# Data for crystals with the wurtzite structure: Debye temperature, mean nearest-neighbour distance and elastic constant C33

I used UPET 0.3.1 with PET-OMAD-S+D3(BJ) to calculate the Debye temperature, mean nearest-neighbour distance and elastic constant C33 of 12 crystals with the wurtzite structure. The table collects the results.

| crystal | elastic Debye temperature (K) | mean nearest-neighbour distance (Å) | C33 (GPa) |
|---|---|---|---|
| AlN | 911.22 | 1.88 | 370.4 |
| AlP | 501.55 | 2.35 | 165.6 |
| ZnO | 370.72 | 1.96 | 221.0 |
| InN | 354.30 | 2.14 | 220.4 |
| AlAs | 351.50 | 2.43 | 145.3 |
| InP | 283.92 | 2.52 | 130.2 |
| AlSb | 273.21 | 2.63 | 103.9 |
| InAs | 225.13 | 2.61 | 105.9 |
| CdS | 202.34 | 2.50 | 98.0 |
| InSb | 181.27 | 2.79 | 77.2 |
| CdSe | 166.65 | 2.61 | 86.6 |
| CdTe | 150.21 | 2.78 | 72.2 |

- No crystal here has a mean nearest-neighbour distance above that of InSb (2.79 Å) or below that of AlN (1.88 Å).
- Crystals with a higher elastic constant C33 mostly have a smaller mean nearest-neighbour distance.
- I note InAs and CdS as one departure from the rule. The elastic constant C33 of InAs (105.9 GPa) is higher than that of CdS (98.0 GPa), and still its mean nearest-neighbour distance, 2.61 Å, is larger than 2.50 Å.